### Crystals of space group C2/m that contain nitrogen: computed mean nearest-neighbour distance and density of states near the Fermi level

Below you find the mean nearest-neighbour distance and density of states near the Fermi level for 9 crystals of space group C2/m that contain nitrogen. The numbers are calculated values. We used r2SCAN in VASP. The column for mean atomic mass needs no calculation. The formula gives it directly.

| crystal | mean nearest-neighbour distance (Å) | mean atomic mass (u) | DOS within 0.2 eV of the Fermi level (states/eV per atom) |
|---|---|---|---|
| HfNb4N5 | 2.180 | 62 | 0.36 |
| HfWMo2N4 | 2.183 | 76 | 0.32 |
| TiNb4N5 | 2.152 | 49 | 0.41 |
| ZrNb4N5 | 2.187 | 53 | 0.38 |
| HfNbN2 | 2.190 | 75 | 0.21 |
| HfMo3N4 | 2.171 | 65 | 0.33 |
| ZrTi2Mo2N5 | 2.079 | 45 | 0.43 |
| Zr2HfTiN4 | 2.216 | 58 | 0.36 |
| TaNb4N5 | 2.165 | 62 | 0.34 |

ZrTi2Mo2N5 has the highest density of states near the Fermi level in the table, at 0.43 states/eV per atom. HfNbN2 has the lowest density of states near the Fermi level, at 0.21 states/eV per atom. Crystals with a higher mean atomic mass tend to have a lower density of states near the Fermi level. HfWMo2N4 and HfNbN2 break the pattern. HfWMo2N4 has the higher mean atomic mass, at 76 u against 75 u. Its density of states near the Fermi level, 0.32 states/eV per atom, is higher than the 0.21 states/eV per atom of HfNbN2.